The table below lists the lattice parameter c, band gap and formation energy of 7 crystals of space group P2, all calculated with rev-vdW-DF2 in VASP.

```
crystal     c (Å)  band gap (eV)  formation energy (eV/atom)
ZrHfCl8      6.28            3.5                      −1.992
ZrHf2TiSe8   6.39            0.0                      −1.292
ZrTi2SnS8    6.12            0.0                      −1.232
ZrTa2SnS8    6.25            0.0                      −1.109
ZrMo2SnS8    5.87            0.0                      −0.835
Hg4TeSO8     8.62            1.0                      −0.824
ZrPt2SnS8    6.16            1.2                      −0.757
```

The formation energy does not follow the lattice parameter c in any obvious direction for this set. Taking only the 4 crystals that contain tin, we get a mean formation energy of −0.983 eV/atom. The other crystals give −1.369 eV/atom.